# Exercise on films with (100) faces that contain phosphorus: work function and maximum atomic spin moment

We start from 9 films with (100) faces that contain phosphorus. For each of them the table gives the work function and maximum atomic spin moment, calculated at the PBEsol level with the unnamed plane-wave code.

| crystal | crystal structure | film | work function (eV) | max. spin moment of an atom (μB) |
|---|---|---|---|---|
| FeP(100) | Pnma | 10.2 Å | 5.02 | 1.1 |
| Mn4BP3(100) | – | 10 Å, B at the surface | 4.98 | 1.8 |
| MnP(100) | Pnma | 5.1 Å | 4.95 | 2.1 |
| MnCo2WP2(100) | Pmn2_1 | 3.5 Å | 4.83 | 2.8 |
| Mn2PtRuP2(100) | Pmn2_1 | 5.4 Å | 4.71 | 3.3 |
| Mn4P3Te(100) | – | 10 Å, Te at the surface | 4.50 | 2.6 |
| CaCo2P2(100) | I4/mmm | 7.6 Å | 4.15 | 0.0 |
| CaFe2P2(100) | I4/mmm | 3.8 Å | 3.82 | 1.7 |
| NaMnP(100) | P4/nmm | 7.4 Å | 3.30 | 2.5 |

The work function ranges from 3.30 eV for NaMnP(100) to 5.02 eV for FeP(100). Knowing the maximum atomic spin moment of a crystal here tells us little about its work function.